For 8 crystals of space group P-43m the calculated band gaps are given below. The calculations used PBE and were run in FLEUR. These calculations start from structures relaxed earlier with LDA. The mean atomic mass needs no calculation, since it follows from the formula of each crystal.

```
crystal	band gap (eV)	mean atomic mass (u)
Zn4SeS3	2.043	54.6
Ga3AlN4	2.521	36.5
SiPb4IBr3	0.000	135.9
Na2Zn3Te4	1.159	83.6
Ca4SiIBr3	0.559	61.7
ZnCd3S4	1.422	66.4
Zn4Se3S	1.644	66.3
NaLiZn3Te4	1.240	81.8
```

The band gap is largest for Ga3AlN4, with 2.521 eV, and smallest for SiPb4IBr3, with 0.000 eV. Broadly, a higher mean atomic mass comes with a smaller band gap in this table, although the pattern is not strict. ZnCd3S4 and Ca4SiIBr3 go against this tendency. ZnCd3S4 has the higher mean atomic mass (66.4 u against 61.7 u), yet its band gap is larger (1.422 eV against 0.559 eV). PBE usually gives band gaps that are smaller than those found by measurement. Whether all of these crystals can be made is not something these calculations can tell. Some exist only on paper.